### Computed band gap and formation energy of selected crystals that contain barium

The table lists the band gap and formation energy of 17 crystals that contain barium, calculated with LDA in Quantum ESPRESSO.

\begin{tabular}{lrrr}
\hline
crystal & structure & band gap (eV) & formation energy (eV/atom) \\
\hline
BaSrSi12 & Amm2 & 0.00 & -0.16 \\
BaCaRu2O6 & Imm2 & 0.00 & -2.12 \\
RbBaLi2Se4 & I4mm & 0.00 & -1.25 \\
BaAlGe & P-6m2 & 0.00 & -0.53 \\
BaAuSi2Ge & I4mm & 0.00 & -0.48 \\
BaPtAs & P6\_3/mmc & 0.00 & -0.98 \\
BaTiS3 & cubic perovskite & 0.00 & -1.83 \\
KBaTi2O6 & P4/mmm & 0.00 & -3.07 \\
BaRu2PbO6 & Imm2 & 0.00 & -1.70 \\
BaCaPt3O8 & R3m & 0.47 & -1.62 \\
BaHfS3 & P3m1 & 1.36 & -1.74 \\
BaSrCuBrO2 & R-3m & 2.39 & -2.30 \\
Ba4Zr3PbO12 & Im-3m & 2.50 & -3.28 \\
Ba3NaSbO6 & R-3c & 3.08 & -2.59 \\
BaZrSnPbO6 & Pmm2 & 3.21 & -2.69 \\
Ba2ZrHfO6 & Fm-3m & 3.37 & -3.72 \\
Ba2CaZr4PbO12 & I4/mmm & 3.37 & -3.40 \\
\hline
\end{tabular}

With -0.16 eV/atom, BaSrSi12 has the highest formation energy in the table, while Ba2ZrHfO6 has the lowest, -3.72 eV/atom. The formation energy and the band gap tend to change in opposite directions: crystals with a higher formation energy mostly have a smaller band gap. One exception is BaHfS3. Its formation energy is higher than that of KBaTi2O6 (-1.74 eV/atom against -3.07 eV/atom), but its band gap, 1.36 eV, is larger than that of KBaTi2O6, 0.00 eV. BaCaPt3O8 and BaCaRu2O6 also deviate from the trend: BaCaPt3O8 has the higher formation energy (-1.62 eV/atom against -2.12 eV/atom), but its band gap is larger (0.47 eV against 0.00 eV). For the 4 crystals that contain zirconium, the mean formation energy is -3.27 eV/atom. The rest have a mean of -1.57 eV/atom.

It is known that LDA usually gives band gaps below the measured ones.